The following table gives the maximum atomic spin moment and formation energy of 15 crystals of space group I4mm, as calculated with PBEsol in Quantum ESPRESSO 7.5. The mean atomic mass given in the table was not a result of the calculations but followed directly from the chemical formula.

| crystal | max. spin moment of an atom (μB) | formation energy (eV/atom) | mean atomic mass (u) |
|---|---|---|---|
| SrMnOsO4 | 3.8 | −1.4388 | 57 |
| Ca3MnReSe7 | 3.4 | −0.8227 | 76 |
| MnFe2CoNi6Pd6 | 3.3 | −0.0379 | 76 |
| MnCoPd | 2.9 | 0.1104 | 73 |
| Ca3CrReSe7 | 2.7 | −0.7992 | 76 |
| Ca3MnReO7 | 2.5 | −2.3985 | 39 |
| BaHfFeO4 | 2.1 | −2.4770 | 62 |
| HfTiCrN3 | 1.9 | −1.4792 | 53 |
| CoNiCu | 1.7 | 0.0653 | 60 |
| RbNaNiF4 | 1.6 | −2.2313 | 35 |
| LiTlNiF4 | 1.6 | −1.9416 | 49 |
| TlNiAgF4 | 1.6 | −1.4281 | 64 |
| CoIrRu | 1.2 | 0.0833 | 117 |
| CoRhRu | 1.1 | 0.1106 | 88 |
| MnAl4FeMo6 | 1.0 | −0.1287 | 66 |

The formation energy did not follow the maximum atomic spin moment in any recognizable way among these crystals.